## A survey of films that contain boron: computed electron affinity and band gap

Gathered in the table are 11 films that contain boron, together with their electron affinity and band gap as calculated with VASP 6.6.1 using PBE. Before these calculations, all structures were relaxed using PBEsol.

```json
[
  {"crystal": "BAs(110)", "crystal structure": "zinc blende", "film": "6.7 Å", "electron affinity (eV)": 4.80, "band gap (eV)": 0.414},
  {"crystal": "RbBSe3(010)", "crystal structure": "P2_1/c", "film": "6.1 Å", "electron affinity (eV)": 1.90, "band gap (eV)": 1.877},
  {"crystal": "Al5Ga3B2N10(11-20)", "crystal structure": "–", "film": "8 Å, B at the surface", "electron affinity (eV)": 3.06, "band gap (eV)": 2.218},
  {"crystal": "AlBP2(11-20)", "crystal structure": "P3m1", "film": "10.5 Å", "electron affinity (eV)": 4.10, "band gap (eV)": 0.702},
  {"crystal": "Al2BAs3(11-20)", "crystal structure": "P3m1", "film": "3.8 Å", "electron affinity (eV)": 3.92, "band gap (eV)": 1.521},
  {"crystal": "BN(10-10)", "crystal structure": "wurtzite", "film": "6.6 Å", "electron affinity (eV)": 1.26, "band gap (eV)": 4.412},
  {"crystal": "AlB2Sb2As(11-20)", "crystal structure": "P3m1", "film": "7.6 Å", "electron affinity (eV)": 4.43, "band gap (eV)": 0.405},
  {"crystal": "B2PN(11-20)", "crystal structure": "P3m1", "film": "5.8 Å", "electron affinity (eV)": 4.41, "band gap (eV)": 0.862},
  {"crystal": "AlBN2(100)", "crystal structure": "Pmn2_1", "film": "9.9 Å", "electron affinity (eV)": 2.26, "band gap (eV)": 2.860},
  {"crystal": "Al2B3SbN6(11-20)", "crystal structure": "–", "film": "8 Å, Sb at the surface", "electron affinity (eV)": 2.56, "band gap (eV)": 2.561},
  {"crystal": "Al2B3N5(100)", "crystal structure": "C2", "film": "12.5 Å", "electron affinity (eV)": 2.07, "band gap (eV)": 3.537}
]
```

On the whole, the electron affinity and the band gap move in opposite directions: where the electron affinity is larger, the band gap is usually smaller. One departure from the trend concerns AlBN2(100) and RbBSe3(010). Although the electron affinity of AlBN2(100) is larger, at 2.26 eV compared with 1.90 eV, its band gap is larger, 2.860 eV against 1.877 eV. BN(10-10) has the smallest electron affinity in the table, 1.26 eV, whereas that of BAs(110), 4.80 eV, is the largest.